We ran PBEsol calculations in VASP on 10 crystals that contain arsenic and collected their Poisson's ratio, Debye temperature and effective hole mass in the table below.

```
crystal              Poisson's ratio  elastic Debye temperature (K)  hole mass (mₑ)
OsAsP (P2_12_12)              0.2200                          483.9            1.12
Ga2AsBr (Pmn2_1)              0.3492                          161.0            0.82
Al5Sb3As2 (Imm2)              0.2718                          313.0            0.32
Al4SbAs2P (P3m1)              0.2789                          364.2            0.27
CsSnAs (P6_3mc)               0.2503                          177.7            0.25
Al3In2As2P3 (R3m)             0.2827                          355.0            0.23
Ga4AsP3 (Amm2)                0.2420                          404.3            0.20
Mg2SiGeAs4 (I-4)              0.3102                          298.4            0.20
Mg3As2 (P-3m1)                0.3021                          327.0            0.17
Li4MgZn3As4 (P-43m)           0.2071                          392.7            0.15
```

The effective hole mass ranges from 0.15 mₑ for Li4MgZn3As4 up to 1.12 mₑ for OsAsP. As far as this table goes, the effective hole mass and the Debye temperature are not related in any obvious way. If we take only the 3 crystals that contain magnesium, the effective hole mass averages 0.17 mₑ. Over the remaining crystals it averages 0.46 mₑ.